## Table of effective electron mass and minimum direct gap for crystals of space group P1

For 10 crystals of space group P1, the effective electron mass and minimum direct gap were calculated with PBE using CP2K, and the results are collected in the following table. The mean atomic mass is not a result of the calculations. It follows directly from the chemical formula.

| crystal | mean atomic mass (u) | electron mass (mₑ) | minimum direct gap (eV) |
|---|---|---|---|
| LuYAl6O12 | 30.9 | 0.4 | 4.0 |
| Li2Sc2SiGe3O12 | 27.1 | 0.6 | 3.9 |
| Zr3HfO8 | 48.3 | 1.6 | 3.7 |
| HfSi2GeN4O2 | 39.5 | 0.5 | 3.4 |
| Li2Ga2SiGe3O12 | 29.6 | 0.4 | 3.1 |
| ScAl5WO12 | 29.2 | 3.2 | 3.1 |
| TaNbAl2N4O2 | 41.6 | 3.0 | 3.0 |
| TiSi2GeN4O2 | 26.5 | 2.0 | 2.5 |
| GaInSiGeO7 | 36.1 | 0.3 | 2.5 |
| Si3GeP4SeO | 37.6 | 0.4 | 1.2 |

The largest minimum direct gap in the table belongs to LuYAl6O12 (4.0 eV), while Si3GeP4SeO has the smallest (1.2 eV). No clear connection between the minimum direct gap and the effective electron mass can be seen among these crystals.